# Calculated defect formation energy, maximum shift of a host atom, outward shift of the neighbours and density of states near the Fermi level across point defects in crystals that contain nickel

The table below lists the defect formation energy, maximum shift of a host atom, outward shift of the neighbours and density of states near the Fermi level of 11 point defects in crystals that contain nickel, all calculated with PBE in VASP.

```
crystal    crystal structure                                                       defect  defect formation energy (eV)  max. shift of a host atom (Å)  mean outward shift of neighbours (Å)  DOS within 0.4 eV of the Fermi level (states/eV per atom)
NiSi2               fluorite                          Ni-on-Si antisite, cell of 24 atoms                         -0.80                           0.12                                 0.099                                                      0.334
CoNi3Si8               Pm-3m                          Co-on-Ni antisite, cell of 24 atoms                         -0.59                           0.03                                -0.028                                                      0.199
Ni2Pt              CdI2 type                          Pt-on-Ni antisite, cell of 27 atoms                         -0.22                           0.09                                 0.040                                                      1.428
Ni3Pd2                I4/mmm  Pd-on-Ni antisite (next to 4 Ni and 8 Pd), cell of 25 atoms                          0.12                           0.06                                 0.041                                                      1.486
NiPd                    R-3m                          Ni-on-Pd antisite, cell of 32 atoms                          0.14                           0.06                                -0.044                                                      1.504
Fe6NiPt                Fm-3m                          Fe-on-Ni antisite, cell of 32 atoms                          0.42                           0.02                                 0.020                                                      1.135
CoNiSi4                 R-3m            Ni-on-Si antisite (4-fold site), cell of 24 atoms                          0.78                           0.07                                 0.069                                                      0.384
LuNi4Sn                F-43m                          Lu-on-Ni antisite, cell of 24 atoms                          1.21                           0.13                                 0.059                                                      0.818
ZrNi2            cubic Laves                          Zr-on-Ni antisite, cell of 24 atoms                          2.21                           0.15                                 0.055                                                      1.028
TiCoNiSi6               P3m1                          Ti-on-Ni antisite, cell of 36 atoms                          2.45                           0.35                                 0.111                                                      0.381
CoNi2Si6               P-3m1                          Si-on-Co antisite, cell of 36 atoms                          3.77                           0.14                                 0.121                                                      0.301
```

Where the outward shift of the neighbours is larger, the maximum shift of a host atom tends to be larger too. Compare the Ni-on-Si antisite in NiSi2 with the Zr-on-Ni antisite in ZrNi2. The outward shift of the neighbours is larger for the Ni-on-Si antisite in NiSi2, 0.099 Å against 0.055 Å, and still the maximum shift of a host atom of the Ni-on-Si antisite in NiSi2 is smaller: 0.12 Å against 0.15 Å. The 5 crystals that contain silicon have a mean outward shift of the neighbours of 0.074 Å, while the others average 0.029 Å. The largest outward shift of the neighbours belongs to the Si-on-Co antisite in CoNi2Si6 (0.121 Å) and the smallest to the Ni-on-Pd antisite in NiPd (-0.044 Å).